Listed below are 10 point defects in crystals that contain niobium, each with its change in volume per atom, distance to the site's neighbours and density of states near the Fermi level as calculated with PBEsol in VASP 6.6.1.

```json
[
  {"crystal": "TiNbAl6", "crystal structure": "C2/m", "defect": "16.7% Zn", "change in volume (%)": -1.0, "mean distance to neighbours (Å)": 2.79, "DOS within 0.4 eV of the Fermi level (states/eV per atom)": 0.431},
  {"crystal": "Nb3Ga2", "crystal structure": "P4/mbm", "defect": "Ta-doped, cell of 30 atoms", "change in volume (%)": -0.1, "mean distance to neighbours (Å)": 2.71, "DOS within 0.4 eV of the Fermi level (states/eV per atom)": 0.415},
  {"crystal": "NbW2MoSi8", "crystal structure": "Cmmm", "defect": "12.5% Ga", "change in volume (%)": 1.6, "mean distance to neighbours (Å)": 2.66, "DOS within 0.4 eV of the Fermi level (states/eV per atom)": 0.305},
  {"crystal": "Nb2AsP", "crystal structure": "Imm2", "defect": "20% Se", "change in volume (%)": 0.0, "mean distance to neighbours (Å)": 2.60, "DOS within 0.4 eV of the Fermi level (states/eV per atom)": 0.274},
  {"crystal": "Nb3CrMoN5", "crystal structure": "P3m1", "defect": "20% S", "change in volume (%)": 7.9, "mean distance to neighbours (Å)": 2.47, "DOS within 0.4 eV of the Fermi level (states/eV per atom)": 0.563},
  {"crystal": "Hf5Nb3C8", "crystal structure": "P4/mmm", "defect": "12.5% P", "change in volume (%)": 5.7, "mean distance to neighbours (Å)": 2.40, "DOS within 0.4 eV of the Fermi level (states/eV per atom)": 0.275},
  {"crystal": "Ti2NbAlCo8", "crystal structure": "Pmm2", "defect": "Cu-doped, cell of 24 atoms", "change in volume (%)": 0.6, "mean distance to neighbours (Å)": 2.34, "DOS within 0.4 eV of the Fermi level (states/eV per atom)": 1.297},
  {"crystal": "Ta2NbN3", "crystal structure": "P-62m", "defect": "Sb-doped, cell of 36 atoms", "change in volume (%)": 2.2, "mean distance to neighbours (Å)": 2.31, "DOS within 0.4 eV of the Fermi level (states/eV per atom)": 0.145},
  {"crystal": "Ta4NbC5", "crystal structure": "C2/m", "defect": "W-doped, cell of 30 atoms", "change in volume (%)": -0.5, "mean distance to neighbours (Å)": 2.21, "DOS within 0.4 eV of the Fermi level (states/eV per atom)": 0.332},
  {"crystal": "Nb3VN4", "crystal structure": "P-6m2", "defect": "25% C", "change in volume (%)": 1.3, "mean distance to neighbours (Å)": 2.17, "DOS within 0.4 eV of the Fermi level (states/eV per atom)": 0.368}
]
```

In this table the density of states near the Fermi level and the change in volume per atom show no clear relation. Similar in density of states near the Fermi level (0.274 states/eV per atom and 0.275 states/eV per atom), the crystals Nb2AsP with 20% Se and Hf5Nb3C8 with 12.5% P nonetheless differ markedly in change in volume per atom, at 0.0 % and 5.7 %. With 1.297 states/eV per atom, Cu-doped Ti2NbAlCo8 has the highest density of states near the Fermi level in the table, and Sb-doped Ta2NbN3 has the lowest, at 0.145 states/eV per atom.